## Table: electron affinity, band gap and ionisation energy of films that contain silicon

Below are 16 films that contain silicon. For each one, the table gives electron affinity, band gap and ionisation energy. The values come from HSEsol calculations in VASP. These calculations start from structures relaxed with PBE.

```
crystal             crystal structure                    film  electron affinity (eV)  band gap (eV)  ionisation energy (eV)
SiO2(001)                           –   9 Å, O at the surface                     4.2            5.2                    9.42
SiGeO4(010)                      Cmmm                  12.4 Å                     5.3            3.7                    9.07
SiC(10-10)                   wurtzite         8.0 Å, H-capped                     1.7            3.9                    5.63
Li4SiGeS6(010)                     Cm                  11.8 Å                     3.3            3.5                    6.75
Cd2Si2BiAs3(11-20)                  –  8 Å, Bi at the surface                     4.1            0.7                    4.81
Si5Ge(11-20)                     P3m1         5.9 Å, H-capped                     3.2            2.1                    5.27
Si2Ge(11-20)                     P3m1         5.9 Å, H-capped                     3.1            2.1                    5.26
Sr2Si(010)                       Pnma                   7.7 Å                     2.6            0.3                    2.90
SiGe(010)                          Cm         6.0 Å, H-capped                     3.1            2.1                    5.22
Si5Se2O8(001)                       –  9 Å, Se at the surface                     3.7            3.5                    7.24
TiPtSi(110)              half-Heusler                  10.4 Å                     4.0            0.5                    4.52
SiGeSn(010)                        Cm         6.3 Å, H-capped                     3.1            2.1                    5.20
TiSiO4(010)                    Pmn2_1                   9.0 Å                     4.4            4.5                    8.85
Si3SnC4(11-20)                    R3m                   6.4 Å                     4.5            1.2                    5.78
Si3N4(0001)                    P6_3/m                   5.9 Å                     3.5            3.5                    7.05
Si2Ge3Sn(100)                   I-4m2         4.1 Å, H-capped                     3.1            2.1                    5.18
```

SiO2(001) has the largest band gap, at 5.2 eV. Sr2Si(010) has the smallest, at 0.3 eV. There is a tendency here. A larger band gap mostly means a higher ionisation energy. The tendency does not hold for SiC(10-10) and Si5Se2O8(001). The band gap is 3.9 eV for SiC(10-10) and 3.5 eV for Si5Se2O8(001). The ionisation energy is 5.63 eV for SiC(10-10) and 7.24 eV for Si5Se2O8(001), so lower for SiC(10-10). A further exception is Si2Ge(11-20) compared with Si3SnC4(11-20). Si2Ge(11-20) has a larger band gap (2.1 eV vs. 1.2 eV), but its ionisation energy is lower (5.26 eV vs. 5.78 eV). 4 crystals here contain oxygen. Their mean band gap is 4.2 eV. For the others, it is 2.0 eV.